Table of longitudinal speed of sound and elastic constant C11 for crystals that contain antimony

Calculations with PET-OMAD-S+D3(BJ), run in UPET, provide the longitudinal speed of sound and elastic constant C11 of the 8 crystals that contain antimony below. The formula gives the mean atomic mass directly. It is not an outcome of the calculations.

\begin{tabular}{lrrr}
\hline
crystal & longitudinal speed of sound (km/s) & C11 (GPa) & mean atomic mass (u) \\
\hline
Al2SbAs (P-4m2) & 5.1 & 111 & 62.7 \\
Ga2SbAs (P-4m2) & 4.4 & 112 & 84.0 \\
Li2BiSbO6 (R3) & 4.3 & 203 & 44.1 \\
AlGa2Sb3 (I-4m2) & 4.1 & 96 & 88.6 \\
GaSb (zinc blende) & 3.9 & 75 & 95.7 \\
In7Sb2As5 (R3m) & 3.8 & 89 & 101.6 \\
In2SbAs (P-4m2) & 3.8 & 89 & 106.6 \\
GaInSb2 (P-4m2) & 3.7 & 88 & 107.0 \\
\hline
\end{tabular}

The table places Al2SbAs at the top in longitudinal speed of sound with 5.1 km/s and GaInSb2 at the bottom with 3.7 km/s. The longitudinal speed of sound and the mean atomic mass mostly run in opposite directions: a higher longitudinal speed of sound usually comes with a lower mean atomic mass. Compared with Li2BiSbO6, Al2SbAs has a higher longitudinal speed of sound (5.1 km/s against 4.3 km/s) and still a mean atomic mass that is higher (62.7 u against 44.1 u).